# A table of formation energy and volume per atom for crystals of four elements

In this example we consider 15 crystals of four elements. For each of them the formation energy and volume per atom were calculated at the PET-OMat-S level using UPET 0.3.1, and the results are collected in the following table.

```
crystal,formation energy (eV/atom),volume per atom (Å³)
TiTa2Nb2N5 (R3m),-1.090,10.69
Mg2Sn3SeS4 (Imm2),-0.742,23.09
Ti2Ni2SiGe (Pmn2_1),-0.741,13.59
Li2Ga2Te3Se (Fmm2),-0.681,28.58
ZnBeTeSe (R3m),-0.477,23.37
AlGa5P2N4 (Cm),-0.406,14.25
Al3Mo3Si2Ge (C2),-0.351,14.66
Zr4Mo2BN (P-3m1),-0.324,16.54
Mn6AlAuC2 (P4/mmm),-0.160,11.59
Mn2FeNi12Pt (Pmmm),-0.095,11.44
ErCoAgB2 (I-4m2),-0.094,12.58
Au3Pd2Si3Sb2 (P2/m),-0.035,19.02
TaAlAgRu (I-4m2),-0.008,15.99
CoNi2PdPt (Pc),0.019,12.93
InBAsP (Pmm2),0.126,19.31
```

Knowing the volume per atom of a crystal in this table does not allow a reliable guess at its formation energy. The 3 crystals that contain selenium have a mean volume per atom of 25.01 Å³, while the others have a mean of 14.38 Å³.